The table lists the calculated distance to the site's neighbours and maximum gap near the Fermi level of 13 point defects in crystals that contain selenium, obtained with PBEsol in GPAW 26.7.0.

```
crystal     crystal structure                                                             defect  mean distance to neighbours (Å)  max. gap near the Fermi level (eV)
Cd3SeS2                Cmc2_1                                                           5.56% Al                           2.3738                                 0.9
VAlSe4                    I-4                                         Ti-doped, cell of 30 atoms                           2.3847                                 0.4
GeSe                        –                                                    12.5% Al, sheet                           2.5507                                 0.4
MoSe2                       –                                                    8.33% Nb, sheet                           2.5601                                 1.5
In4Se3S                     –                                                      25% Cd, sheet                           2.6300                                 1.1
NbCu3Se4                P-42m  Sb-doped, −3% biaxial strain in the (001) plane, cell of 32 atoms                           2.6838                                 1.0
LiGa2CuSe4                I-4                                         Sn-doped, cell of 32 atoms                           2.6907                                 0.4
GaIn3Se4                    –                                                    16.7% Sn, sheet                           2.7365                                 1.1
Cd2SeS                   P3m1                                                             25% Cl                           2.7474                                 0.5
MgCd4Te4Se                 Cm                                                           12.5% Sb                           2.7535                                 0.6
HfSe2                       –                                                    4.17% Br, sheet                           2.8076                                 0.5
WSeS                        –                                                    14.3% Bi, sheet                           2.8767                                 1.4
Pb2SeS                 P4/mmm                                                              25% I                           3.1818                                 0.3
```

No clear relation between distance to the site's neighbours and maximum gap near the Fermi level appears in these data. Nearly equal distance to the site's neighbours does not imply similar maximum gap near the Fermi level: GaIn3Se4 with 16.7% Sn and Cd2SeS with 25% Cl have 2.7365 Å and 2.7474 Å, but 1.1 eV and 0.5 eV.